Here we collect 8 crystals that contain hafnium together with their mean nearest-neighbour distance and density. Every value was calculated with SevenNet-0+D3(BJ), using SevenNet.

| crystal | mean nearest-neighbour distance (Å) | density (g/cm³) |
|---|---|---|
| HfSi2GeSn2N8 (Cm) | 1.91 | 7.0 |
| NaSrHfNbO6 (F-43m) | 2.18 | 5.9 |
| BaCaHf2O6 (I-42m) | 2.19 | 7.6 |
| ZrHfTi2O8 (Pmmm) | 2.00 | 5.8 |
| HfTiPb2O6 (Amm2) | 2.03 | 9.0 |
| BaSrZrHfO6 (F-43m) | 2.25 | 6.7 |
| Ba2ZrHfO6 (P4/mmm) | 2.27 | 7.1 |
| ZrHfS4 (P2/m) | 2.54 | 5.1 |

The mean nearest-neighbour distance and the density do not appear to be related in any clear way here. Of all the crystals in the table, HfTiPb2O6 has the highest density, 9.0 g/cm³, and ZrHfS4 the lowest, 5.1 g/cm³. The 4 crystals that contain zirconium have a mean density of 6.2 g/cm³, the others one of 7.4 g/cm³. Although NaSrHfNbO6 and BaCaHf2O6 are nearly equal in mean nearest-neighbour distance, at 2.18 Å and 2.19 Å, they differ clearly in density, at 5.9 g/cm³ and 7.6 g/cm³.